Below, 15 films that contain nickel are listed together with their surface energy and mean nearest-neighbour distance. All values were obtained from calculations with r2SCAN in VASP.

| crystal | crystal structure | film | surface energy (J/m²) | mean nearest-neighbour distance (Å) |
|---|---|---|---|---|
| NaNiO2(100) | C2/m | 10.1 Å | 1.265 | 1.974 |
| TiNiGe2(100) | Pmn2_1 | 5.8 Å | 1.232 | 2.480 |
| LaNi2As2(101) | I4/mmm | 7.6 Å | 0.974 | 2.435 |
| NiSe(10-10) | NiAs type | 12.7 Å | 0.538 | 2.452 |
| Co2NiSi6(100) | I4/mmm | 5.6 Å | 1.868 | 2.282 |
| CoNiSiGe(010) | Pmc2_1 | 17.5 Å | 2.156 | 2.271 |
| Al2Ni(100) | C2/m | 19.2 Å | 1.149 | 2.481 |
| Ni3Se4(001) | C2/m | 10.5 Å | 0.918 | 2.314 |
| BeNi(110) | CsCl type | 3.7 Å | 2.572 | 2.208 |
| KMgNiIO6(11-20) | P312 | 10.4 Å | 0.956 | 1.953 |
| Ni2Si(111) | antifluorite | 9.1 Å | 1.549 | 2.250 |
| ZnNiS4(010) | P2_1/c | 5.7 Å | 0.309 | 2.173 |
| NiP2(001) | C2/c | 7.3 Å | 1.809 | 2.175 |
| AlGaNi2(110) | Heusler | 8.1 Å | 1.518 | 2.433 |
| NiPdGe2(010) | Pmc2_1 | 6.0 Å | 1.542 | 2.418 |

With 2.481 Å, the mean nearest-neighbour distance of Al2Ni(100) is the largest in the table. That of KMgNiIO6(11-20), 1.953 Å, is the smallest. Within this set, the surface energy gives no clear indication of the mean nearest-neighbour distance.